Band gaps for a set of crystals of space group P3m1 that contain carbon

For 7 crystals of space group P3m1 that contain carbon we calculated the band gaps with LAK, using VASP, and collected the results in the table below. The crystal structures were relaxed beforehand with a different method, PBEsol. No calculation went into the mean atomic mass. It is derived from the formula of each crystal.

```
crystal     band gap (eV)  mean atomic mass (u)
NbGeSnC               0.0                 74.06
Si5SnC6               1.6                 27.60
SiPbC2                1.1                 64.83
Zr2MoCN2              0.0                 53.07
Si7PbC8               0.7                 31.24
TiCr3Al2C2            0.0                 35.23
Si7GeC8               2.8                 22.83
```

Averaging the band gap over the 4 crystals that contain silicon gives 1.6 eV. The same average over the other crystals gives 0.0 eV. As a rule, the mean atomic mass is lower where the band gap is larger. This is a tendency, not a strict law. SiPbC2 and TiCr3Al2C2 are an example where the tendency fails: the band gap of SiPbC2 is larger (1.1 eV against 0.0 eV), and still its mean atomic mass, 64.83 u, is higher than the 35.23 u found for TiCr3Al2C2.